## Calculated elastic constant C13, elastic constant C12, elastic constant C11 and volume per atom for crystals of space group P4/mmm

The table lists the elastic constant C13, elastic constant C12, elastic constant C11 and volume per atom of 7 crystals of space group P4/mmm. I calculated all values with PBEsol in GPAW.

| crystal | C13 (GPa) | C12 (GPa) | C11 (GPa) | volume per atom (Å³) |
|---|---|---|---|---|
| CsCd4P3 | 16.7 | 18.3 | 85.5 | 25.108 |
| Al2CoAg | 117.0 | 83.4 | 236.4 | 13.676 |
| TaNbGa6 | 65.5 | 113.3 | 260.9 | 15.539 |
| TiAl2Rh | 120.1 | 139.0 | 217.8 | 14.629 |
| Cs2LiInCl6 | 10.2 | 14.5 | 56.5 | 27.889 |
| BaSrZr2O6 | 77.2 | 79.3 | 325.4 | 14.315 |
| Ga2FeAu | 137.0 | 102.9 | 245.8 | 14.132 |

Crystals with a larger volume per atom mostly have a lower elastic constant C13. Against this trend, TiAl2Rh has an elastic constant C13 of 120.1 GPa, which is higher than the 117.0 GPa of Al2CoAg, although its volume per atom of 14.629 Å³ is larger than the 13.676 Å³ of Al2CoAg. BaSrZr2O6 and Ga2FeAu have nearly the same volume per atom (14.315 Å³ and 14.132 Å³) but clearly different values of the elastic constant C13 (77.2 GPa and 137.0 GPa). Of the crystals in the table, Cs2LiInCl6 has the largest volume per atom, at 27.889 Å³, and Al2CoAg has the smallest volume per atom, at 13.676 Å³.